Results for crystals of four elements: density and volume per atom

We calculated the density and volume per atom of 9 crystals of four elements with PBEsol, using GPAW, and the results are given below. The mean atomic mass came from the formula, not from the calculations.

```
crystal	structure	density (g/cm³)	mean atomic mass (u)	volume per atom (Å³)
YSc4InN6	Amm2	4.6	39.0	13.943
TiCrCuS4	Ima2	4.1	41.7	16.862
BaSrGe2O6	P4/mmm	6.7	46.6	11.566
Al2WMoN4	P3m1	7.3	48.7	11.071
SrHfMoO6	F-43m	6.1	50.9	13.851
KMnTlF4	I4mm	5.3	53.5	16.799
BaNa2BrN	P4/mmm	3.8	55.4	24.535
CaMg2BiN	P4/mmm	5.5	62.3	18.963
KHf2BiO6	Pmm2	8.3	70.1	14.077
```

Crystals with a larger volume per atom mostly had a lower density. One exception was CaMg2BiN: its volume per atom was larger than that of YSc4InN6 (18.963 Å³ against 13.943 Å³), yet its density was higher (5.5 g/cm³ against 4.6 g/cm³). The mean atomic mass was 62.3 u for CaMg2BiN and 39.0 u for YSc4InN6. That difference explained why CaMg2BiN was the denser one even though its volume per atom was larger. Although SrHfMoO6 and KHf2BiO6 were nearly equal in volume per atom (13.851 Å³, 14.077 Å³), the density was 6.1 g/cm³ for SrHfMoO6 and 8.3 g/cm³ for KHf2BiO6. The smallest volume per atom in the table belonged to Al2WMoN4 (11.071 Å³), the largest to BaNa2BrN (24.535 Å³).